**Calculated net spin moments per atom for crystals of space group Pmmm**

I ran PBE calculations in GPAW for 7 crystals of space group Pmmm. The table gives their net spin moments per atom. The mean atomic mass is not a result of the calculations. It follows from the formula.

| crystal | net moment per atom (μB) | mean atomic mass (u) |
|---|---|---|
| Mn6CuPt5 | 2.11 | 114.05 |
| Mn6CoPt5 | 2.19 | 113.66 |
| Fe2CoAu | 1.76 | 91.90 |
| Fe2CoAg | 1.76 | 69.62 |
| CoNi2Cu3 | 0.46 | 61.16 |
| Fe2CoCu | 1.68 | 58.54 |
| MgCoO2 | 0.00 | 28.81 |

The largest net spin moment per atom belongs to Mn6CoPt5, with 2.19 μB. The smallest belongs to MgCoO2, with 0.00 μB. Crystals with a larger net spin moment per atom mostly have a higher mean atomic mass as well. It is a tendency, not a strict rule. Compare Mn6CoPt5 with Mn6CuPt5. Mn6CoPt5 has the larger net spin moment per atom of the two, 2.19 μB against 2.11 μB. Its mean atomic mass is still lower, 113.66 u against 114.05 u.